For 9 crystals that contain hafnium, the volume per atom, density and formation energy were calculated with MACE-MPA-0+D3(BJ) in MACE. The results are given below. Mean atomic masses are taken from the chemical formulas, not from the calculations.

| crystal | volume per atom (Å³) | density (g/cm³) | formation energy (eV/atom) | mean atomic mass (u) |
|---|---|---|---|---|
| HfSeS (P-3m1) | 22.69 | 7.06 | −1.545 | 96.51 |
| Hf2SeS3 (P3m1) | 22.31 | 6.60 | −1.619 | 88.69 |
| NaHf2BiO6 (P4mm) | 14.08 | 8.08 | −2.865 | 68.49 |
| NaHf2BiO6 (I-42m) | 13.22 | 8.60 | −2.872 | 68.49 |
| Ba2Sr2ZrHf3O12 (P4mm) | 14.43 | 7.30 | −3.575 | 63.43 |
| LaScHf2O7 (C2) | 15.55 | 6.34 | −3.648 | 59.35 |
| Zr3HfS8 (P-4m2) | 20.25 | 4.84 | −1.460 | 59.05 |
| HfTiO4 (I4_1/amd) | 12.20 | 6.58 | −3.395 | 48.39 |
| ZrHfSiGeO8 (I-4) | 10.26 | 6.73 | −3.073 | 41.54 |

There is a positive tendency: where the volume per atom is larger, the mean atomic mass is usually higher. The tendency does not hold for Zr3HfS8 and NaHf2BiO6 (I-42m). Although Zr3HfS8 has a larger volume per atom (20.25 Å³ against 13.22 Å³), its mean atomic mass is lower (59.05 u against 68.49 u). HfSeS shows the largest volume per atom in the table (22.69 Å³). The smallest volume per atom belongs to ZrHfSiGeO8 (10.26 Å³).